**Calculated Fermi velocity, volume per atom and electron mean free path at 300 K for crystals with the half-Heusler structure that contain tin**

The following table gives calculated values of Fermi velocity, volume per atom and electron mean free path at 300 K for 9 crystals with the half-Heusler structure that contain tin. All calculations used r2SCAN and were run in the unnamed code.

```
crystal  mean Fermi velocity (×10⁵ m/s)  volume per atom (Å³)  electron mean free path at 300 K (nm)
MgCuSn                           10.221                19.658                                     19
InNiSn                            9.975                19.553                                     18
MgZnSn                            9.020                21.603                                     18
MgAuSn                           10.355                22.272                                     17
MgAgSn                           10.214                22.671                                     16
CuAgSn                           12.049                19.136                                     14
InCuSn                           11.637                21.349                                     14
InAuSn                           11.232                24.335                                     11
LiInSn                           11.420                22.799                                      5
```

At one end of the electron mean free path at 300 K range stands MgCuSn with 19 nm. At the other end stands LiInSn with 5 nm. Crystals with a higher Fermi velocity tend to have a shorter electron mean free path at 300 K. The trend does not hold for every pair. CuAgSn has the higher Fermi velocity (12.049 ×10⁵ m/s against 11.420 ×10⁵ m/s), yet its electron mean free path at 300 K is longer than that of LiInSn (14 nm against 5 nm). In the series MgCuSn 19 nm, MgAgSn 16 nm, MgAuSn 17 nm, one element moves down a group of the periodic table, but the electron mean free path at 300 K does not change in one direction throughout. The 4 crystals that contain magnesium have a mean electron mean free path at 300 K of 18 nm. The others have a mean of 12 nm.